Calculated mean nearest-neighbour distance, formation energy and density for crystals that contain titanium

Take 12 crystals that contain titanium. Their mean nearest-neighbour distance, formation energy and density were worked out with PBEsol in CP2K, and that is what the table shows.

| crystal | mean nearest-neighbour distance (Å) | formation energy (eV/atom) | density (g/cm³) |
|---|---|---|---|
| TiSiGe2N4O2 (P1) | 1.75 | -1.13 | 3.624 |
| TiO2 (P4_2/mnm) | 1.95 | -3.12 | 4.252 |
| Ti3N (P6_322) | 2.06 | -1.09 | 4.835 |
| TiO2 (fluorite) | 2.07 | -2.91 | 4.823 |
| TiWN (P4/nmm) | 2.14 | -0.46 | 11.625 |
| TiMo2N3 (P-6m2) | 2.14 | -1.05 | 7.972 |
| ZrTiPb2O6 (Fm-3m) | 2.16 | -2.48 | 8.092 |
| Ti3SiC2 (P6_3/mmc) | 2.19 | -0.94 | 4.593 |
| TiNiGe2 (Pmn2_1) | 2.47 | -0.34 | 7.056 |
| HfTiSi4 (Amm2) | 2.53 | -0.67 | 6.250 |
| TiAl5Cu (P4/mmm) | 2.57 | -0.23 | 3.705 |
| ZrTi3Re8 (P3m1) | 2.68 | -0.22 | 14.747 |

The formation energy and the mean nearest-neighbour distance go the same way on the whole, in that the higher the one, the larger the other, as a rule rather than without fail. Compare TiSiGe2N4O2 with TiO2 (fluorite). The formation energy is higher for TiSiGe2N4O2 (-1.13 eV/atom against -2.91 eV/atom), but the mean nearest-neighbour distance of TiSiGe2N4O2 is smaller (1.75 Å against 2.07 Å). ZrTi3Re8 comes out with the highest formation energy in the table, -0.22 eV/atom, while TiO2 (P4_2/mnm) has the lowest, -3.12 eV/atom.